### Calculated ionisation energy, electron affinity and band gap for films with (11-20) faces

This memo covers 11 films with (11-20) faces. For each one the table gives ionisation energy, electron affinity and band gap, as calculated with r2SCAN in the unnamed code. All structures used here come from an earlier relaxation with PBEsol.

```
crystal,crystal structure,film,ionisation energy (eV),electron affinity (eV),band gap (eV)
Al2GaInP4(11-20),R3m,5.9 Å,5.737,4.953,0.784
Sn(11-20),R-3,"7.0 Å, H-capped",4.868,3.878,0.989
Sc3InN4(11-20),R-3m,6.4 Å,4.093,2.860,1.233
GaIn2As3(11-20),P3m1,8.4 Å,5.173,3.862,1.311
SrZn2Sb2(11-20),P-3m1,4.5 Å,4.390,2.914,1.476
Si2Ge3Sn(11-20),P3m1,"6.1 Å, H-capped",4.844,3.139,1.705
In2AsP(11-20),R3m,4.2 Å,5.438,3.521,1.917
Zn2CdHgS4(11-20),P3m1,9.8 Å,6.015,4.035,1.980
Ga2AsN(11-20),R3m,3.6 Å,5.698,3.273,2.426
Zn4Se3S(11-20),R3m,5.9 Å,5.985,3.536,2.449
LaLuY2O6(11-20),P3m1,7.4 Å,4.377,1.154,3.223
```

Zn2CdHgS4(11-20) comes out on top for ionisation energy with 6.015 eV, while Sc3InN4(11-20) sits at the bottom with 4.093 eV. Sorting by electron affinity mostly sorts by ionisation energy as well: crystals with a larger electron affinity generally show a higher ionisation energy. Sn(11-20) and Ga2AsN(11-20) are a case where it does not hold. Sn(11-20) has 3.878 eV for electron affinity and Ga2AsN(11-20) has 3.273 eV, yet the ionisation energy of Sn(11-20) is lower, at 4.868 eV against 5.698 eV.